## Crystals of space group P-3m1 that contain silicon and their calculated lattice parameter a, Drude plasma energy and density of states near the Fermi level

What follows is a table of 8 crystals of space group P-3m1 that contain silicon together with their lattice parameter a, Drude plasma energy and density of states near the Fermi level, each value calculated with r2SCAN in the unnamed code.

\begin{tabular}{lrrr}
\hline
crystal & a (Å) & Drude plasma energy (eV) & DOS within 0.2 eV of the Fermi level (states/eV per atom) \\
\hline
Pt3Si2 & 4.098 & 7.343 & 0.3 \\
Pt2Si3 & 3.961 & 7.231 & 0.4 \\
Pd3Si2 & 4.099 & 6.934 & 0.5 \\
Ir3Si2 & 3.982 & 6.538 & 0.2 \\
Ru3Si2 & 3.981 & 6.242 & 1.0 \\
LaSi2Ge2 & 4.389 & 5.419 & 0.5 \\
YAl2Si2 & 4.182 & 4.728 & 0.3 \\
AlCo2Si2 & 3.893 & 4.544 & 0.3 \\
\hline
\end{tabular}

The Drude plasma energy gives little indication of the density of states near the Fermi level here, since the two do not follow each other in any clear way. Among all entries, Pt3Si2 shows the highest Drude plasma energy and AlCo2Si2 the lowest Drude plasma energy, with values of 7.343 eV and 4.544 eV respectively.